### Calculated formation energy and net spin moment per atom of crystals of space group I4/mcm

The table below lists the formation energy and net spin moment per atom of 16 crystals of space group I4/mcm, all calculated with PBE in VASP. Whether all of these crystals can be prepared is not something calculations of this kind can show. Some of them have so far been described only in theory.

```json
[
  {"crystal": "MgMnO3", "formation energy (eV/atom)": -1.949, "net moment per atom (μB)": 0.000},
  {"crystal": "CaRuO3", "formation energy (eV/atom)": -1.795, "net moment per atom (μB)": 0.369},
  {"crystal": "Lu5Ni2Bi", "formation energy (eV/atom)": -0.478, "net moment per atom (μB)": 0.000},
  {"crystal": "Zr5CrSb2", "formation energy (eV/atom)": -0.473, "net moment per atom (μB)": 0.000},
  {"crystal": "Cr5SiB2", "formation energy (eV/atom)": -0.387, "net moment per atom (μB)": 0.000},
  {"crystal": "Fe4CoSiB2", "formation energy (eV/atom)": -0.341, "net moment per atom (μB)": 0.881},
  {"crystal": "MnFe4SiP2", "formation energy (eV/atom)": -0.310, "net moment per atom (μB)": 1.028},
  {"crystal": "MnCr4B2As", "formation energy (eV/atom)": -0.298, "net moment per atom (μB)": 0.000},
  {"crystal": "BaNi4Sn2", "formation energy (eV/atom)": -0.275, "net moment per atom (μB)": 0.000},
  {"crystal": "AlGa4Ni", "formation energy (eV/atom)": -0.206, "net moment per atom (μB)": 0.000},
  {"crystal": "MnNi4GeB2", "formation energy (eV/atom)": -0.202, "net moment per atom (μB)": 0.345},
  {"crystal": "Nb9GaNi4", "formation energy (eV/atom)": -0.195, "net moment per atom (μB)": 0.000},
  {"crystal": "FeGe2", "formation energy (eV/atom)": -0.074, "net moment per atom (μB)": 0.000},
  {"crystal": "Ti5Cr2Rh", "formation energy (eV/atom)": -0.036, "net moment per atom (μB)": 0.129},
  {"crystal": "MnPdGe4", "formation energy (eV/atom)": -0.032, "net moment per atom (μB)": 0.000},
  {"crystal": "Fe4NiBi2", "formation energy (eV/atom)": 0.275, "net moment per atom (μB)": 1.584}
]
```

The formation energy does not follow the net spin moment per atom in any evident way here.